Crystals of space group R-3m: minimum direct gaps

For this report I calculated the minimum direct gaps of 8 crystals of space group R-3m, using PBEsol+D3(BJ) in GPAW, and the results are gathered in the table below. The crystal structures had already been relaxed with r2SCAN before these calculations were done. The column for mean atomic mass follows from the formula alone and did not need any calculation.

```
crystal,mean atomic mass (u),minimum direct gap (eV)
Mg6Sb3As,59,0.22
GaP,50,1.18
AlAgSe2,73,1.25
Cs2O,94,1.44
AlAgS2,50,2.07
AlAgO2,42,2.78
MgZnO2,30,2.93
NaN3,16,4.42
```

The data suggest that the mean atomic mass tends to decrease as the minimum direct gap increases, even if not every crystal follows this. Cs2O and Mg6Sb3As are a case where the tendency fails, since Cs2O has the larger minimum direct gap (1.44 eV compared with 0.22 eV) but a mean atomic mass that is higher (94 u compared with 59 u). Looking at the minimum direct gap, the two ends of the range are NaN3 at 4.42 eV and Mg6Sb3As at 0.22 eV. Going down the group in the series AlAgO2 2.78 eV, AlAgS2 2.07 eV, AlAgSe2 1.25 eV, the minimum direct gap goes down at every step.